For 9 crystals that contain vanadium, I calculated the mean nearest-neighbour distance, density and density of states near the Fermi level with r2SCAN, using the unnamed plane-wave code. The values are collected below. The mean atomic mass is not a result of the calculations. It follows directly from the formula.

| crystal | structure | mean atomic mass (u) | mean nearest-neighbour distance (Å) | density (g/cm³) | DOS within 0.2 eV of the Fermi level (states/eV per atom) |
|---|---|---|---|---|---|
| ZrVMo2 | P2/m | 83.5 | 2.6723 | 8.457 | 1.09 |
| V2Pd | P4/nmm | 69.4 | 2.5687 | 8.353 | 0.86 |
| V5Sn | Cmmm | 62.2 | 2.5512 | 7.154 | 0.86 |
| V2WCN2 | P3m1 | 54.3 | 2.0967 | 9.757 | 0.21 |
| V7Fe | I4/mmm | 51.6 | 2.5294 | 6.744 | 1.07 |
| Nb2VCN2 | I4/mmm | 46.1 | 2.0960 | 7.359 | 0.49 |
| V3N | P6_322 | 41.7 | 1.9584 | 6.097 | 1.10 |
| V3CN2 | Amm2 | 32.1 | 1.9310 | 5.689 | 0.26 |
| V4C3O | R-3m | 32.0 | 2.0431 | 5.881 | 0.51 |

The mean nearest-neighbour distance and the mean atomic mass broadly rise together. Crystals with a larger mean nearest-neighbour distance mostly also have a higher mean atomic mass. One departure from the trend: V7Fe has a larger mean nearest-neighbour distance than V2WCN2 (2.5294 Å versus 2.0967 Å), while its mean atomic mass is lower (51.6 u versus 54.3 u). V3CN2 shows the smallest mean nearest-neighbour distance (1.9310 Å), and ZrVMo2 the largest (2.6723 Å).